With vdW-DF in SIESTA 5.4.2, the band gaps were calculated for 7 crystals that contain titanium, and the table collects the results. Structural relaxation had been carried out separately, with LDA. Only the mean atomic mass is taken directly from the formula.

```
crystal            band gap (eV)  mean atomic mass (u)
Ba2SrTi3O9 (P4mm)          1.912                  43.3
HfTiO4 (P-4m2)             2.482                  48.4
HfTiSi2 (Pmc2_1)           0.000                  70.6
ZrTiN2 (P4/mmm)            0.000                  41.8
TiTaSi2Ge2 (F222)          0.000                  71.7
KLaTi2O6 (P4/mmm)          1.967                  37.0
HfTiO4 (Pc)                2.997                  48.4
```

Averaged over the 4 crystals that contain oxygen, the band gap is 2.340 eV, against 0.000 eV for the rest. In this table, the band gap and the mean atomic mass show no clear connection.